Below, the minimum direct gap and volume per atom are listed for 12 crystals that contain mercury. These values were obtained from calculations with PBEsol in the unnamed code.

| crystal | minimum direct gap (eV) | volume per atom (Å³) |
|---|---|---|
| Li4Hg2SiGeO8 (Pm) | 1.9 | 11.53 |
| Be7HgTe2Se6 (Amm2) | 1.8 | 19.36 |
| Li2HgSiSe4 (I-42m) | 1.4 | 23.51 |
| Zn2HgS3 (P1) | 1.0 | 19.00 |
| Zn3HgS4 (P3m1) | 0.8 | 20.61 |
| ZnHg2Te3 (C2) | 0.7 | 28.42 |
| Cd3HgS4 (P3m1) | 0.5 | 24.87 |
| Zn3HgSe4 (Cm) | 0.5 | 23.86 |
| MgZn2Hg2Te5 (I-4m2) | 0.3 | 31.56 |
| CdHgS2 (Pna2_1) | 0.3 | 25.03 |
| Hg3Pb3Te4Se2 (P3m1) | 0.2 | 37.74 |
| ZnHgSeS (R3m) | 0.2 | 23.77 |

Of all crystals listed, Hg3Pb3Te4Se2 has the largest volume per atom, at 37.74 Å³, and Li4Hg2SiGeO8 the smallest, at 11.53 Å³. The minimum direct gap and the volume per atom broadly run in opposite directions: the crystals with a larger minimum direct gap mostly have a smaller volume per atom. This does not hold for ZnHg2Te3 and ZnHgSeS. The minimum direct gap of ZnHg2Te3 is larger (0.7 eV against 0.2 eV), but its volume per atom is larger, at 28.42 Å³ against 23.77 Å³. The mean volume per atom is 29.27 Å³ among the 4 crystals that contain tellurium and 21.52 Å³ among the others.